## Crystals that contain silicon: mean nearest-neighbour distance, formation energy and density

For each of 8 crystals that contain silicon, the table gives the mean nearest-neighbour distance, formation energy and density as calculated with r2SCAN in VASP.

```
crystal	structure	mean nearest-neighbour distance (Å)	formation energy (eV/atom)	density (g/cm³)
Si3Ge3Sn2	Pm	2.45	0.11	4.56
Si2Ge5Sn	P3m1	2.45	0.07	4.76
SiGe4Sn	P3m1	2.46	0.06	4.99
Si3Ge4Sn3	R3m	2.49	0.12	4.78
SiGe2Sn3	Cm	2.54	0.09	5.21
TiWSi4	Amm2	2.54	-0.17	6.83
ZrHf3Si4	Cmc2_1	2.58	-0.89	8.99
ThSiTe	I4/mmm	3.07	-1.01	7.97
```

The highest formation energy belongs to Si3Ge4Sn3 and the lowest formation energy to ThSiTe. On the whole, the formation energy falls as the density rises. Si3Ge4Sn3 and Si3Ge3Sn2 run against this: Si3Ge4Sn3 has the higher density (4.78 g/cm³ against 4.56 g/cm³), yet its formation energy is higher, 0.12 eV/atom against 0.11 eV/atom. Of the entries, 5 contain germanium. Their mean formation energy is 0.09 eV/atom, compared with −0.69 eV/atom for the others.